We calculate the density of states near the Fermi level and surface energy of 6 films with (001) faces that contain platinum with PBEsol, using FLEUR, and collect the results in the table below.

```
crystal     crystal structure    film  DOS within 0.2 eV of the Fermi level (states/eV per atom)  surface energy (J/m²)
PtIr3(001)               Pmmn  10.9 Å                                                       1.19                  3.284
NbPt2(001)               Immm  12.7 Å                                                       0.88                  2.601
AuPt3(001)               C2/c   4.6 Å                                                       1.43                  1.620
Pt(001)                   fcc   3.9 Å                                                       1.76                  2.240
Pt2Mo(001)               Immm  12.4 Å                                                       0.83                  2.702
Cu4Pt(001)               Immm  19.5 Å                                                       0.39                  2.045
```

Comparing the density of states near the Fermi level with the surface energy, we see no consistent pattern. Pt(001) gives the highest density of states near the Fermi level, 1.76 states/eV per atom. At the other end, Cu4Pt(001) gives 0.39 states/eV per atom.